## Lattice parameter c and mean nearest-neighbour distance, crystals with the rutile structure

Listed below are 17 crystals with the rutile structure. Their lattice parameter c and mean nearest-neighbour distance were calculated in GPAW with r2SCAN.

```
crystal  c (Å)  mean nearest-neighbour distance (Å)
NbO2     2.884                                1.997
MgH2     3.000                                1.933
TiH2     3.034                                1.814
ZnF2     3.129                                2.016
IrO2     3.157                                1.955
SnO2     3.193                                2.055
MoS2     3.255                                2.381
Zr2N     3.301                                2.268
MoSe2    3.396                                2.502
PbO2     3.396                                2.162
SiSe2    3.523                                2.388
CaF2     3.566                                2.254
CaH2     3.651                                2.237
OsS2     3.671                                2.316
OsSe2    3.867                                2.442
CaBr2    4.367                                2.900
CaSi2    6.073                                2.382
```

- Mean nearest-neighbour distance is largest for CaBr2 (2.900 Å) and smallest for TiH2 (1.814 Å).
- Mostly, a crystal with a larger mean nearest-neighbour distance also has a larger lattice parameter c.
- Against the trend, MoSe2 has a larger mean nearest-neighbour distance than OsS2, 2.502 Å against 2.316 Å, while its lattice parameter c of 3.396 Å is smaller than the 3.671 Å of OsS2.
- The tendency also fails for MoS2 and CaH2: with a larger mean nearest-neighbour distance than CaH2 (2.381 Å against 2.237 Å), MoS2 still has a smaller lattice parameter c (3.255 Å against 3.651 Å).